This table contains calculated formation energy, Fermi velocity and mean nearest-neighbour distance for 8 crystals that contain antimony. Method: WC. Code: Quantum ESPRESSO 7.5. The mean atomic mass is fixed by the formula and does not depend on the calculations.

| crystal | structure | formation energy (eV/atom) | mean Fermi velocity (×10⁵ m/s) | mean atomic mass (u) | mean nearest-neighbour distance (Å) |
|---|---|---|---|---|---|
| TiAlSb2 | P-4m2 | 0.127 | 1.827 | 79.59 | 2.68 |
| AlSb | I-4m2 | 0.045 | 11.589 | 74.37 | 2.82 |
| B2SbN | P-4m2 | 0.569 | 6.454 | 39.35 | 1.87 |
| CuAgPdSb | F-43m | -0.043 | 8.311 | 99.90 | 2.78 |
| MoSb | WC type | 0.230 | 5.197 | 108.86 | 2.72 |
| AlSb | rock salt | 0.010 | 8.921 | 74.37 | 2.85 |
| Al2SbAs | P4/mmm | -0.050 | 6.342 | 62.66 | 2.75 |
| GaSb | rock salt | 0.024 | 11.686 | 95.74 | 2.85 |

- The Fermi velocity ranges from 1.827 ×10⁵ m/s for TiAlSb2 to 11.686 ×10⁵ m/s for GaSb.
- Crystals with a higher Fermi velocity tend to have a larger mean nearest-neighbour distance.
- The trend does not hold for B2SbN relative to MoSb: Fermi velocity 6.454 ×10⁵ m/s against 5.197 ×10⁵ m/s, mean nearest-neighbour distance 1.87 Å against 2.72 Å. The crystal with the higher Fermi velocity thus has the smaller mean nearest-neighbour distance.
- Although B2SbN and Al2SbAs nearly agree in Fermi velocity, at 6.454 ×10⁵ m/s and 6.342 ×10⁵ m/s, their values of mean nearest-neighbour distance are distinct: 1.87 Å and 2.75 Å.